Calculated values of formation energy and effective electron mass across crystals that contain oxygen

Using r2SCAN as implemented in VASP 6.6.1, we computed the formation energy and effective electron mass of 19 crystals that contain oxygen. The table below summarizes these values.

```
crystal     structure  formation energy (eV/atom)  electron mass (mₑ)
Sc2TaNbO8        Immm                      -3.405                 1.0
ZrHfSn2O8        P2_1                      -2.830                 0.4
InGe3H3O6         R3m                      -1.053                 1.3
Sn2OF2       P4_2/nmc                      -1.979                 0.5
CaAg2O2      I4_1/amd                      -1.295                 0.9
CaPbO3         I4/mcm                      -1.856                 0.2
MgSiO3           Imm2                      -2.864                 0.4
ZrTiGe2O6        P4mm                      -2.384                 0.4
LaAl2BiO6      P4/nbm                      -2.981                 0.6
BaSrHf2O6        Cmcm                      -3.740                 0.5
Rb4SiO4           P-1                      -2.178                 0.5
Sr2PbO4        I4/mmm                      -2.221                 0.4
SiO2             Pbcn                      -2.860                 0.4
ZrSnPb2O6        Pmm2                      -2.193                 0.4
BaCaTi2O6      P4/mmm                      -3.419                 0.6
Li4ZrCO6           C2                      -2.388                 1.5
AlBiO3            R3m                      -2.311                 0.3
HfTi2SiO8        Pmmm                      -3.234                 1.0
Li8Se3SO16         P1                      -1.725                 0.8
```

The effective electron mass does not follow the formation energy in any evident way across this set. The highest formation energy in the table belongs to InGe3H3O6 (-1.053 eV/atom), and the lowest belongs to BaSrHf2O6 (-3.740 eV/atom). The formation energy of ZrTiGe2O6 (-2.384 eV/atom) is close to that of Li4ZrCO6 (-2.388 eV/atom), whereas their effective electron mass is clearly different (0.4 mₑ and 1.5 mₑ). Averaged over the 3 crystals that contain hafnium, the formation energy is -3.268 eV/atom, compared with -2.320 eV/atom for the remaining ones. Some of these crystals exist only on paper, and calculations of this kind cannot show whether all of them can be made.